The table lists the work function and density of states near the Fermi level of 10 sheets that contain sulfur, calculated with PBE in GPAW. Before these calculations, PBE+D3(BJ) relaxes the crystal structures.

```
crystal           form  work function (eV)  DOS within 0.2 eV of the Fermi level (states/eV per atom)
TaS2      single layer                 5.1                                                        0.5
MoSO          2 layers                 5.1                                                        0.6
VS2           4 layers                 5.5                                                        0.7
TaNbPdS6      2 layers                 5.6                                                        0.2
TiSnSe3S  single layer                 5.7                                                        0.2
NbSnS4        2 layers                 5.8                                                        0.4
MoSnS4    single layer                 5.9                                                        0.4
InAsS4    single layer                 6.0                                                        0.3
NbWS4         2 layers                 6.0                                                        0.5
ZrMo2S6       2 layers                 6.1                                                        0.6
```

The work function and the density of states near the Fermi level show no clear relation in this table. Crystals that contain tin (3 of them) reach a mean density of states near the Fermi level of 0.3 states/eV per atom, against 0.5 states/eV per atom for the rest.